Effective electron mass and band gap across a set of crystals that contain tin

We calculated the effective electron mass and band gap of 17 crystals that contain tin with mBJ, using VASP 6.6.1. The results are shown in the table below. Before these calculations, the crystal structures had been relaxed with r2SCAN. The mean atomic mass is not a result of the calculations. It follows directly from the chemical formula.

| crystal | electron mass (mₑ) | band gap (eV) | mean atomic mass (u) |
|---|---|---|---|
| Hf2Sn2SeS7 (Cm) | 0.284 | 1.002 | 74.8 |
| GeSn2N4 (P2_1/m) | 0.210 | 1.746 | 52.3 |
| Cd4SiSnO8 (P2/m) | 0.294 | 2.525 | 51.7 |
| Ba2Sn3PbO9 (P4/mmm) | 0.289 | 2.724 | 65.5 |
| BaSn2PbO6 (Amm2) | 0.305 | 2.732 | 67.8 |
| Si3GeSn2N8 (Pm) | 0.402 | 2.838 | 36.2 |
| HfSiSn2O8 (Pmmm) | 0.359 | 3.201 | 47.7 |
| TiSnPb2O6 (Fm-3m) | 0.395 | 3.333 | 67.7 |
| ZrSnPb2O6 (I4/m) | 0.368 | 3.365 | 72.0 |
| SrCaSn2O6 (P4/mmm) | 0.288 | 3.375 | 46.1 |
| Si2Ge3SnN8 (Pm) | 0.365 | 3.547 | 36.1 |
| Si2SnCO8 (Imm2) | 0.415 | 4.016 | 26.2 |
| Sr2ZrSnO6 (P4/mmm) | 0.365 | 4.093 | 48.1 |
| SiGeSn2O8 (C2) | 0.654 | 4.875 | 38.8 |
| Ca2ZrSnO6 (I4/m) | 0.605 | 5.251 | 38.6 |
| Sc2GeSnO7 (Cm) | 0.875 | 5.453 | 35.7 |
| Si2SnO6 (C222) | 0.838 | 5.785 | 30.1 |

In this table, a larger effective electron mass mostly comes with a larger band gap. We should read this as a tendency, since not every pair of crystals follows it. Si3GeSn2N8 does not follow this pattern. Its effective electron mass of 0.402 mₑ is larger than the 0.288 mₑ of SrCaSn2O6, yet its band gap, 2.838 eV, is smaller than that of SrCaSn2O6 (3.375 eV).

The crystal with the largest band gap is Si2SnO6 (5.785 eV), and the one with the smallest band gap is Hf2Sn2SeS7 (1.002 eV). For Hf2Sn2SeS7 the effective electron mass is 0.284 mₑ, and for SrCaSn2O6 it is 0.288 mₑ, which is very close. The band gap of the two is not close at all: 1.002 eV compared with 3.375 eV.